Listed here are the volume per atom and minimum direct gap of 14 crystals of three elements. Each value was computed with PBE+D4 in VASP 6.6.1.

```
crystal          structure  volume per atom (Å³)  minimum direct gap (eV)
Mg3ZnO4               R-3m                  9.53                    3.296
AlBN2                P-3m1                 12.01                    2.020
NaHF2                 R-3m                 12.17                    7.063
NaInO2                R-3m                 12.63                    2.076
AgAuO                 Cmme                 17.52                    0.609
KCdF3     cubic perovskite                 17.60                    4.569
RbCdF3    cubic perovskite                 17.97                    4.475
Zn3SeS2               C222                 18.53                    1.206
NaAuO                 Cmme                 18.67                    1.737
Sr2HN                 R-3m                 19.49                    1.790
AlIn2P3               P3m1                 23.66                    1.240
MgCdS2                 R3m                 23.70                    1.954
AlIn2As3              Imm2                 26.39                    0.332
AlGa2Sb3              P3m1                 28.76                    0.295
```

Where the volume per atom is larger, the minimum direct gap is mostly smaller. One exception is MgCdS2 against AgAuO. MgCdS2 has the larger volume per atom (23.70 Å³ against 17.52 Å³), but its minimum direct gap is larger: 1.954 eV against 0.609 eV. AgAuO and KCdF3 nearly match in volume per atom, at 17.52 Å³ and 17.60 Å³. They differ clearly in minimum direct gap, at 0.609 eV and 4.569 eV.